**Computed volume per atom and formation energy of selected crystals that contain palladium**

The table lists the volume per atom and formation energy of 8 crystals that contain palladium, calculated with PBE in VASP. The mean atomic mass is taken from the formula, so it is not an output of the calculations.

<table>
<tr><th>crystal</th><th>structure</th><th>volume per atom (Å³)</th><th>formation energy (eV/atom)</th><th>mean atomic mass (u)</th></tr>
<tr><td>Ti2V2PdSi3</td><td>Pmmm</td><td>13.9</td><td>-0.466</td><td>48.54</td></tr>
<tr><td>PdRuSi2</td><td>Pmn2_1</td><td>14.2</td><td>-0.613</td><td>65.91</td></tr>
<tr><td>VPd2PtSi4</td><td>Pm</td><td>14.8</td><td>-0.489</td><td>71.40</td></tr>
<tr><td>V5Pd9As7</td><td>Amm2</td><td>15.7</td><td>-0.328</td><td>82.71</td></tr>
<tr><td>Pd12Sn3Sb</td><td>Pmm2</td><td>16.5</td><td>-0.450</td><td>109.68</td></tr>
<tr><td>EuPdRuAs2</td><td>P4/nmm</td><td>19.1</td><td>-0.737</td><td>101.86</td></tr>
<tr><td>Y4Pd4SiBi</td><td>P4/m</td><td>22.0</td><td>-0.830</td><td>101.84</td></tr>
<tr><td>LiY3Ag2Pd2</td><td>R-3m</td><td>23.4</td><td>-0.251</td><td>87.78</td></tr>
</table>

Comparing the mean atomic mass with the formation energy across the table reveals no clear pattern. The formation energy of LiY3Ag2Pd2, -0.251 eV/atom, is the highest value in the table, and that of Y4Pd4SiBi, -0.830 eV/atom, is the lowest.